# Crystals that contain arsenic: minimum optical phonon frequency and formation energy

The table lists 14 crystals that contain arsenic with their minimum optical phonon frequency and formation energy. I calculated all values with PET-OMat-S in UPET.

| crystal | structure | min. optical phonon at Γ (cm⁻¹) | formation energy (eV/atom) |
|---|---|---|---|
| In2B2SbAs2P | Pmm2 | 46 | 0.2371 |
| ZnHgAs | half-Heusler | 40 | 0.1932 |
| RuAsN | Pmn2_1 | 149 | 0.1201 |
| In5BSbAs4P | Pm | −249 | 0.0142 |
| Bi2AsSeCl | I-4m2 | −81 | −0.0075 |
| Al3AsSe3 | R3m | 26 | −0.0680 |
| Ga5SbAs4 | Imm2 | 54 | −0.2800 |
| AlGa2In2As5 | R3m | 33 | −0.2964 |
| MgSiAs2 | Pna2_1 | 58 | −0.3022 |
| Al2Ga3SbAs4 | R3m | 40 | −0.3251 |
| Nb5As6 | P6_3/mcm | −73 | −0.3579 |
| Al4Ga2As5N | P3m1 | 32 | −0.3740 |
| BaCu2As2 | I4/mmm | −26 | −0.5077 |
| Ca2AsBr | P-6m2 | 73 | −1.4296 |

For formation energy, the range runs from −1.4296 eV/atom for Ca2AsBr up to 0.2371 eV/atom for In2B2SbAs2P. The minimum optical phonon frequency does not follow the formation energy in any clear way here. Negative entries in this table are imaginary frequencies. They show that the structure is not stable in this form. I cannot tell from these calculations whether all the crystals listed can be made. Some of them exist only on paper.